## Computed minimum direct gap and electron affinity for films with (10-11) faces

The table lists the minimum direct gap and electron affinity of 11 films with (10-11) faces, all calculated with r2SCAN in VASP 6.6.1. Relaxation of the crystal structures had been done beforehand with PBE.

```
crystal          crystal structure             film  minimum direct gap (eV)  electron affinity (eV)
GeO2(10-11)                 P3_221           10.5 Å                    1.458                    6.55
NaSbO3(10-11)                  R-3            4.5 Å                    2.873                    3.88
BaAg2S2(10-11)               P-3m1           13.5 Å                    1.255                    3.71
CaZn2Sb2(10-11)              P-3m1           10.4 Å                    1.006                    3.52
BaCd2As2(10-11)              P-3m1           10.6 Å                    0.996                    2.87
Li2HfN2(10-11)               P-3m1           10.0 Å                    1.550                    2.05
MgSiO3(10-11)                  R-3            8.0 Å                    3.802                    1.98
K3P(10-11)                P6_3/mmc            8.9 Å                    0.192                    1.87
Lu2O3(10-11)                 P-3m1           10.9 Å                    0.210                    1.77
Rb2O(10-11)                   R-3m           18.2 Å                    0.534                    1.13
C(10-11)                  P6_3/mmc  8.7 Å, H-capped                    2.881                    0.43
```

At 3.802 eV, the minimum direct gap of MgSiO3(10-11) is the largest in the set. That of K3P(10-11), 0.192 eV, is the smallest. Across this set, the minimum direct gap does not follow the electron affinity in any clear way.